Each row is one of 10 crystals of the Cu3Au type, and the columns give the elastic constant C11, electron–phonon coupling constant and mean nearest-neighbour distance. The numbers are calculated, using PBEsol as implemented in the unnamed plane-wave code.

<table>
<tr><th>crystal</th><th>C11 (GPa)</th><th>electron–phonon coupling λ</th><th>mean nearest-neighbour distance (Å)</th></tr>
<tr><td>CuAg3</td><td>156.0</td><td>0.15</td><td>2.793</td></tr>
<tr><td>ZrAl3</td><td>189.5</td><td>0.37</td><td>2.878</td></tr>
<tr><td>TiNi3</td><td>323.5</td><td>0.09</td><td>2.516</td></tr>
<tr><td>AgMo3</td><td>304.4</td><td>0.50</td><td>2.791</td></tr>
<tr><td>LuAl3</td><td>175.4</td><td>0.25</td><td>2.930</td></tr>
<tr><td>TaIr3</td><td>579.5</td><td>0.20</td><td>2.746</td></tr>
<tr><td>ScIn3</td><td>103.2</td><td>0.51</td><td>3.148</td></tr>
<tr><td>YAl3</td><td>164.5</td><td>0.26</td><td>2.985</td></tr>
<tr><td>NiMo3</td><td>314.4</td><td>0.58</td><td>2.707</td></tr>
<tr><td>NiW3</td><td>345.1</td><td>0.60</td><td>2.730</td></tr>
</table>

The mean nearest-neighbour distance is largest for ScIn3 (3.148 Å) and smallest for TiNi3 (2.516 Å). In general, a larger mean nearest-neighbour distance comes with a lower elastic constant C11 in this table, with some exceptions. One pair that breaks the pattern is LuAl3 and CuAg3. The mean nearest-neighbour distance of LuAl3 is 2.930 Å and that of CuAg3 is 2.793 Å, yet the elastic constant C11 of LuAl3, 175.4 GPa, is higher than the 156.0 GPa of CuAg3. Take TaIr3 and NiW3, with mean nearest-neighbour distance values of 2.746 Å and 2.730 Å. Those are nearly the same, but the elastic constant C11 comes out as 579.5 GPa for TaIr3 and 345.1 GPa for NiW3.